Given: the maximum atomic spin moment and work function of 12 films with (11-20) faces, as calculated with PBE in SIESTA. The structures had been relaxed beforehand with a different method, PBEsol.

```
crystal           crystal structure   film  max. spin moment of an atom (μB)  work function (eV)
AlCo(11-20)                 WC type  5.4 Å                              1.12               3.899
MgNiO2(11-20)                  R-3m  6.0 Å                              1.42               3.773
CoCu(11-20)                 WC type  7.4 Å                              1.86               4.104
CoAg(11-20)                 WC type  9.3 Å                              1.86               3.963
CoNiCu(11-20)                  P3m1  3.7 Å                              1.96               3.981
CoRh(11-20)                    R-3m  7.8 Å                              2.00               4.035
CoPt(11-20)                 WC type  9.4 Å                              2.04               4.509
FeNi(11-20)                    R-3m  8.7 Å                              3.09               3.837
FePd(11-20)                    R-3m  5.3 Å                              3.11               4.210
TiCrSe2(11-20)                P-3m1  7.1 Å                              3.80               4.114
Cr3Te2Se(11-20)               P-6m2  5.7 Å                              4.33               4.121
Mn3Cd2Te5(11-20)                R3m  6.8 Å                              4.55               4.660
```

As a tendency, the maximum atomic spin moment is larger where the work function is larger. CoCu(11-20) and FeNi(11-20) go against it. Although the work function of CoCu(11-20) (4.104 eV) is larger than that of FeNi(11-20) (3.837 eV), its maximum atomic spin moment (1.86 μB) is smaller than the 3.09 μB of FeNi(11-20). The 6 crystals that contain cobalt have a mean maximum atomic spin moment of 1.81 μB, the others one of 3.38 μB.